A survey of maximum atomic spin moment and maximum gap near the Fermi level in point defects in crystals that contain oxygen

Here we compare 11 point defects in crystals that contain oxygen in terms of their maximum atomic spin moment and maximum gap near the Fermi level. The values were computed with PBEsol+U, using VASP. All structures were first relaxed with PBEsol and then used as they were.

| crystal | crystal structure | defect | max. spin moment of an atom (μB) | max. gap near the Fermi level (eV) |
|---|---|---|---|---|
| Sr2HfTiO6 | I4/m | Hf vacancy, cell of 39 atoms | 0.4 | 3.2 |
| NiO | R-3m | H interstitial, cell of 29 atoms | 1.7 | 2.1 |
| Zn4SiGeO8 | P3m1 | N-doped, cell of 28 atoms | 0.4 | 1.8 |
| MgNiO3 | R-3 | Mg-on-Ni antisite, cell of 40 atoms | 0.3 | 1.4 |
| TiSi3O8 | Immm | N-doped, cell of 36 atoms | 0.5 | 1.4 |
| La2AlFeO6 | C2/m | 4.17% N | 4.3 | 1.1 |
| Mg2TiO4 | Imma | P-doped, cell of 28 atoms | 0.3 | 0.9 |
| La3FeO6 | R3 | 16.7% N | 3.7 | 0.8 |
| Zn3CdO4 | Amm2 | 16.7% Cu | 0.7 | 0.7 |
| ZnCdSiO4 | I2_12_12_1 | P-doped, cell of 28 atoms | 0.3 | 0.7 |
| V2CoO6 | C2/m | Ti-doped, cell of 27 atoms | 3.0 | 0.6 |

- Of the crystals in the table, the Hf vacancy in Sr2HfTiO6 has the largest maximum gap near the Fermi level, at 3.2 eV, and Ti-doped V2CoO6 the smallest, at 0.6 eV.
- No clear connection between the maximum gap near the Fermi level and the maximum atomic spin moment emerges from these data.
- A useful split is between the 3 crystals that contain titanium and the others. The mean maximum gap near the Fermi level is 1.8 eV for the former and 1.1 eV for the latter.